**Debye temperature, estimated Vickers hardness and formation energy of crystals that contain arsenic**

The table below lists the Debye temperature, estimated Vickers hardness and formation energy of 14 crystals that contain arsenic, all calculated with PET-OMAD-S in UPET.

| crystal | elastic Debye temperature (K) | estimated Vickers hardness (GPa) | formation energy (eV/atom) |
|---|---|---|---|
| B4SbAs3 (P-43m) | 557 | 14.4 | 0.1181 |
| Ga3AsPN (Imm2) | 388 | 7.2 | -0.2311 |
| Al3Ga3SbAs3P2 (Cm) | 350 | 5.8 | -0.3507 |
| Ga3SbAs2 (Imm2) | 293 | 5.4 | -0.2360 |
| Ga7SbAs5P (R3m) | 305 | 5.4 | -0.2776 |
| Ga2InAs2P (Imm2) | 291 | 4.9 | -0.2857 |
| AlGa2InAs4 (Cm) | 290 | 4.8 | -0.2989 |
| AlGaIn4As2P4 (Cm) | 298 | 4.8 | -0.2679 |
| Al4Ga2Sb3As3 (Cm) | 294 | 4.7 | -0.2329 |
| In8AsP7 (Fmm2) | 283 | 4.7 | -0.2022 |
| Al2InBSb2As2 (Amm2) | 286 | 4.6 | 0.0593 |
| Al2Ga2Sb3As (Pm) | 271 | 4.4 | -0.1716 |
| Al2In2SbAs3 (Fmm2) | 264 | 4.2 | -0.2382 |
| AlIn3SbAsP2 (Cm) | 257 | 3.9 | -0.1847 |

Looking at the Debye temperature, the extremes are B4SbAs3 at 557 K and AlIn3SbAsP2 at 257 K. As a rough rule in this table, the estimated Vickers hardness is higher for crystals whose Debye temperature is higher, although not every pair follows it. The trend breaks for AlGaIn4As2P4 relative to Ga3SbAs2, where a higher Debye temperature (298 K rather than 293 K) comes with an estimated Vickers hardness that is lower, namely 4.8 GPa rather than 5.4 GPa. Splitting the table, the 7 crystals that contain indium come to a mean Debye temperature of 281 K, and the others to 351 K.